For this report, 13 point defects in crystals that contain tantalum were studied. Their maximum shift of a host atom and defect formation energy, as calculated with PET-MAD-S 1.6 in UPET, are shown in the table.

<table>
<tr><th>crystal</th><th>crystal structure</th><th>defect</th><th>max. shift of a host atom (Å)</th><th>defect formation energy (eV)</th></tr>
<tr><td>Ta3WMo2</td><td>Amm2</td><td>Ta-on-Mo antisite (14-fold site), cell of 36 atoms</td><td>0.04</td><td>-0.135</td></tr>
<tr><td>Ti2TaNbSi8</td><td>Cm</td><td>Si vacancy (site 2 of 6), cell of 23 atoms</td><td>0.25</td><td>0.123</td></tr>
<tr><td>TaNbSe2S2</td><td>–</td><td>Se-on-S antisite, sheet, cell of 36 atoms</td><td>0.17</td><td>0.396</td></tr>
<tr><td>ZrTaC2</td><td>P4/mmm</td><td>Ta-on-Zr antisite, cell of 32 atoms</td><td>0.05</td><td>0.501</td></tr>
<tr><td>Ta4SeS3N4</td><td>I4mm</td><td>S vacancy (next to 4 N, 2 S, 2 Se and 5 Ta), cell of 23 atoms</td><td>0.25</td><td>0.667</td></tr>
<tr><td>TaAl6Cu2Mo2</td><td>Cm</td><td>Cu-on-Al antisite (next to 5 Al, 3 Cu, 2 Mo and 2 Ta), cell of 33 atoms</td><td>0.21</td><td>1.077</td></tr>
<tr><td>TiTaNbO6</td><td>C2/m</td><td>Ta-on-Ti antisite, cell of 36 atoms</td><td>0.28</td><td>1.134</td></tr>
<tr><td>Ta4N5</td><td>I4/m</td><td>Ta vacancy, cell of 35 atoms</td><td>0.20</td><td>1.949</td></tr>
<tr><td>Ta4As3P</td><td>C2</td><td>Ta vacancy (site 2 of 3), cell of 31 atoms</td><td>0.11</td><td>1.972</td></tr>
<tr><td>TaC</td><td>P6_3mc</td><td>C interstitial, cell of 37 atoms</td><td>0.30</td><td>2.296</td></tr>
<tr><td>Ta6InSn</td><td>Pm-3</td><td>In vacancy, cell of 31 atoms</td><td>0.07</td><td>3.817</td></tr>
<tr><td>TaW2Si6</td><td>Fmmm</td><td>Si-on-W antisite, cell of 27 atoms</td><td>0.15</td><td>3.847</td></tr>
<tr><td>TaNbC</td><td>C2/m</td><td>Nb vacancy, +1.5% biaxial strain in the (11-20) plane, cell of 23 atoms</td><td>0.10</td><td>4.718</td></tr>
</table>

No clear tendency links the defect formation energy to the maximum shift of a host atom in these results. Among these crystals, the maximum shift of a host atom is largest for the C interstitial in TaC (0.30 Å) and smallest for the Ta-on-Mo antisite in Ta3WMo2 (0.04 Å).